Below are the effective hole mass and effective electron mass of 12 crystals that contain tellurium. They were calculated with r2SCAN+D3(BJ). The program was VASP 6.6.1.

```
crystal              hole mass (mₑ)  electron mass (mₑ)
GaInTeSe (R3m)                 0.23               0.117
In2TeSe (Pmn2_1)               0.20               0.112
TeSe11 (C2)                    0.36               0.215
Mg2Ga2Te2S3 (P-3m1)            0.29               0.301
GaTeCl (Pnnm)                  0.37               0.476
In2TeSe (P3m1)                 0.18               0.100
Sn4TeSe4S3 (P3m1)              0.65               0.388
Ga3In3Te2Se4 (Cm)              0.27               0.137
Ag2TeO3 (Pma2)                 1.54               0.718
Bi6Te3Se2S4 (Cm)               0.79               0.178
ScSbTe2Se (P2_1/m)             0.49               0.652
Al2TeSe (P6_3mc)               0.44               0.439
```

The effective electron mass ranges from 0.100 mₑ for In2TeSe (P3m1) to 0.718 mₑ for Ag2TeO3. Crystals with a larger effective electron mass mostly have a larger effective hole mass as well. GaTeCl and Bi6Te3Se2S4 go against this tendency. The effective electron mass of GaTeCl is larger, at 0.476 mₑ against 0.178 mₑ. Yet its effective hole mass is smaller, at 0.37 mₑ against 0.79 mₑ. Of the crystals in the table, 4 contain indium. For these, the effective electron mass averages 0.117 mₑ. For the rest, it averages 0.421 mₑ. The calculations do not settle whether all of these crystals can be made. Some of them are purely hypothetical.